## Distance to the site's neighbours, change in volume per atom and density of states near the Fermi level of point defects in crystals that contain zirconium

PBEsol calculations in Quantum ESPRESSO give the distance to the site's neighbours, change in volume per atom and density of states near the Fermi level of the 10 point defects in crystals that contain zirconium listed here.

\begin{tabular}{lrrrrr}
\hline
crystal & crystal structure & defect & mean distance to neighbours (Å) & change in volume (\%) & DOS within 0.4 eV of the Fermi level (states/eV per atom) \\
\hline
ZrTiN2 & R-3m & 25\% Hf & 2.210 & -0.41 & 0.362 \\
ZrTi3N4 & Cmmm & 6.25\% O & 2.241 & 0.24 & 0.404 \\
ZrHf4N5 & I4/mmm & 20\% O & 2.264 & -0.21 & 0.323 \\
Zr3HfCN3 & P3m1 & 16.7\% O & 2.442 & 0.16 & 0.259 \\
ZrFe2 & cubic Laves & Mn-doped, cell of 24 atoms & 2.456 & 0.06 & 0.899 \\
Ba2ZrNbO6 & P4/mmm & 8.33\% Cl & 2.468 & 4.80 & 0.250 \\
Zr2CN & Pm & 12.5\% Cl & 2.490 & 2.26 & 0.339 \\
Zr2HfTi2N5 & R3m & 20\% S & 2.582 & 10.04 & 0.441 \\
Zr2CS & P6\_3/mmc & P-doped, cell of 32 atoms & 2.645 & 0.24 & 0.210 \\
ZrNi2 & cubic Laves & 25\% Ti & 2.835 & -2.59 & 1.088 \\
\hline
\end{tabular}

- Sorting by change in volume per atom leaves the distance to the site's neighbours without any clear pattern.
- Averaged over the 6 crystals that contain nitrogen, the distance to the site's neighbours is 2.372 Å, against 2.601 Å for the others.
- At 2.835 Å, the distance to the site's neighbours of ZrNi2 with 25% Ti is the largest in the table. At 2.210 Å, that of ZrTiN2 with 25% Hf is the smallest.